In the table below, 11 crystals of space group I4/mmm are listed together with their density and volume per atom, which were calculated with MACE-MPA-0 using MACE 0.3.16. The values of the mean atomic mass follow directly from the chemical formula and are not calculated results.

```
crystal,density (g/cm³),volume per atom (Å³),mean atomic mass (u)
Sm2SbO2,7.1,21.116,91
ScGa4Mo2,7.4,16.430,74
CaSe2,3.7,29.343,66
LaNi2Si2,6.3,16.508,62
Co2NiCu,8.9,11.181,60
Al2CoRu,7.0,12.655,53
Rb2Li2Br2O,3.4,25.332,52
LaNi2B2C,6.8,11.806,48
Mg3Br4F2,3.1,26.010,48
Sc5MnAl2C2,3.5,17.016,36
Ca2CuCl2O2,3.5,16.938,35
```

For most entries, a larger volume per atom is accompanied by a lower density. This does not hold for Sm2SbO2 and LaNi2Si2. The volume per atom of Sm2SbO2 is larger (21.116 Å³ against 16.508 Å³), but its density is higher (7.1 g/cm³ against 6.3 g/cm³).

Because density is the mean atomic mass divided by the volume per atom, the greater density of Sm2SbO2 relative to LaNi2Si2 is explained by its heavier atoms. Its mean atomic mass is 91 u, compared with 62 u for LaNi2Si2, which more than offsets its larger volume per atom. The largest volume per atom in the table is found for CaSe2 (29.343 Å³), the smallest for Co2NiCu (11.181 Å³).